**Lattice parameter c and density of states near the Fermi level in a set of crystals of space group R3m that contain antimony**

For 9 crystals of space group R3m that contain antimony, the table gives the lattice parameter c and density of states near the Fermi level. These values come from calculations with LDA, carried out in GPAW. The mean atomic mass comes straight from the formula and is not an outcome of the calculations.

\begin{tabular}{lrrr}
\hline
crystal & c (Å) & DOS within 0.2 eV of the Fermi level (states/eV per atom) & mean atomic mass (u) \\
\hline
InBSbN & 17.8874 & 0.12 & 65.3 \\
Li2Zn2AlSb & 19.2494 & 0.26 & 48.9 \\
Li2Zn2GaSb & 19.2500 & 0.27 & 56.0 \\
AlInSbN & 19.4588 & 0.25 & 69.4 \\
Li2Zn2InSb & 19.9143 & 0.28 & 63.5 \\
BeGeSb2 & 20.0202 & 0.13 & 81.3 \\
GaInSbAs & 21.0682 & 0.11 & 95.3 \\
GaInSb2 & 21.6539 & 0.02 & 107.0 \\
AlSbAsP & 24.0319 & 0.14 & 63.7 \\
\hline
\end{tabular}

On the whole, crystals with a higher mean atomic mass have a lower density of states near the Fermi level, though there are exceptions. The tendency does not always hold. For Li2Zn2InSb the mean atomic mass is 63.5 u, for Li2Zn2AlSb it is 48.9 u. The density of states near the Fermi level of Li2Zn2InSb is 0.28 states/eV per atom, which is higher than the 0.26 states/eV per atom of Li2Zn2AlSb.

Li2Zn2InSb and AlSbAsP have nearly the same mean atomic mass, 63.5 u and 63.7 u, yet their densities of states near the Fermi level differ clearly: 0.28 states/eV per atom against 0.14 states/eV per atom. Averaged over the 3 crystals that contain zinc, the density of states near the Fermi level comes to 0.27 states/eV per atom. For the remaining crystals the mean is 0.13 states/eV per atom.